# Results for crystals of space group Cmmm: volume per atom and maximum zone-centre phonon frequency without LO shift

Below are 11 crystals of space group Cmmm. Their volume per atom and maximum zone-centre phonon frequency without LO shift come from calculations with PET-MAD-S 1.6, run in UPET.

| crystal | volume per atom (Å³) | max. phonon at Γ, no LO shift (cm⁻¹) |
|---|---|---|
| HfTiC2 | 12.4 | 652 |
| Nb2S5 | 24.9 | 386 |
| BaCd2S3 | 27.8 | 286 |
| GaIn3S4 | 21.9 | 232 |
| CsInI4 | 51.2 | 171 |
| SrCd2S3 | 25.8 | 304 |
| AgSbF4 | 17.5 | 435 |
| CaCd2S3 | 24.3 | 321 |
| MoTe2O9 | 14.6 | 936 |
| TaWO4 | 11.4 | 737 |
| YAl2InN4 | 11.3 | 749 |

On the whole, a higher maximum zone-centre phonon frequency without LO shift goes with a smaller volume per atom in this table. A few crystals may not follow this. The tendency does not hold everywhere. Take Nb2S5 and GaIn3S4. The maximum zone-centre phonon frequency without LO shift of Nb2S5 is 386 cm⁻¹ and that of GaIn3S4 is 232 cm⁻¹, so Nb2S5 has the higher maximum zone-centre phonon frequency without LO shift. Even so, the volume per atom of Nb2S5 is larger than that of GaIn3S4, 24.9 Å³ compared with 21.9 Å³. MoTe2O9 and TaWO4 also go against the tendency. With 936 cm⁻¹, the maximum zone-centre phonon frequency without LO shift of MoTe2O9 is higher than the 737 cm⁻¹ of TaWO4. Its volume per atom, however, is larger, at 14.6 Å³ compared with 11.4 Å³.